## Survey of crystals that contain selenium: densities of states at the Fermi level

This table gives calculated densities of states at the Fermi level for 6 crystals that contain selenium. The method is PW91, and the program is FLEUR MaX-R8.1. The structures used here come from an earlier relaxation with PBEsol. No calculation enters the mean atomic mass, which is fixed by the formula of each crystal.

| crystal | structure | DOS at the Fermi level (states/eV per atom) | mean atomic mass (u) |
|---|---|---|---|
| TiNbPb2Se6 | P-3m1 | 0.201 | 102.90 |
| Ti2NiSe2S2 | C2/m | 0.327 | 53.78 |
| Ba2TiNbSe6 | P-3m1 | 0.134 | 88.93 |
| Ti2FeSe2S2 | C2/m | 0.523 | 53.38 |
| Ca2TiNbSe6 | P-3m1 | 0.177 | 69.48 |
| Sr2TiNbSe6 | P-3m1 | 0.156 | 78.98 |

There is a tendency for the mean atomic mass to be lower in crystals whose density of states at the Fermi level is higher. The tendency does not hold for TiNbPb2Se6 and Sr2TiNbSe6. The density of states at the Fermi level of TiNbPb2Se6 is higher (0.201 states/eV per atom against 0.156 states/eV per atom), but its mean atomic mass is higher (102.90 u against 78.98 u). The highest density of states at the Fermi level belongs to Ti2FeSe2S2 (0.523 states/eV per atom), the lowest density of states at the Fermi level to Ba2TiNbSe6 (0.134 states/eV per atom).